Table of distance to the site's neighbours and change in volume per atom for point defects in crystals that contain silicon

The table lists the distance to the site's neighbours and change in volume per atom of 11 point defects in crystals that contain silicon, calculated with PET-OMat-S in UPET.

<table>
<tr><th>crystal</th><th>crystal structure</th><th>defect</th><th>mean distance to neighbours (Å)</th><th>change in volume (%)</th></tr>
<tr><td>SiGe5N8</td><td>I-4</td><td>Sb-doped, cell of 28 atoms</td><td>1.980</td><td>2.6</td></tr>
<tr><td>Si3SnC4</td><td>P3m1</td><td>Al-doped, cell of 32 atoms</td><td>1.985</td><td>-2.2</td></tr>
<tr><td>ZrHfSiGeO8</td><td>I-4</td><td>Ta-doped, cell of 48 atoms</td><td>2.143</td><td>-1.0</td></tr>
<tr><td>Si2Ge3C</td><td>P3m1</td><td>Al-doped, cell of 54 atoms</td><td>2.385</td><td>0.5</td></tr>
<tr><td>LaRuSi</td><td>P4/nmm</td><td>Ni-doped, cell of 24 atoms</td><td>2.430</td><td>-1.1</td></tr>
<tr><td>W3MoSi7Ge</td><td>Amm2</td><td>Ti-doped, cell of 24 atoms</td><td>2.630</td><td>0.3</td></tr>
<tr><td>Mo4SiGe7</td><td>Pm</td><td>14.3% Al</td><td>2.636</td><td>-0.4</td></tr>
<tr><td>WMoSi4</td><td>P2</td><td>Ga-doped, cell of 36 atoms</td><td>2.658</td><td>0.5</td></tr>
<tr><td>WSiGe</td><td>I4mm</td><td>11.1% Al</td><td>2.689</td><td>-0.1</td></tr>
<tr><td>HfTi3Si2Ge2</td><td>Pm</td><td>16.7% Ta</td><td>2.734</td><td>0.1</td></tr>
<tr><td>TiSi</td><td>Cmmm</td><td>12.5% Ge</td><td>2.794</td><td>1.5</td></tr>
</table>

The distance to the site's neighbours does not follow the change in volume per atom in any clear way here. Sb-doped SiGe5N8 has the largest change in volume per atom, 2.6 %, and Al-doped Si3SnC4 the smallest, -2.2 %.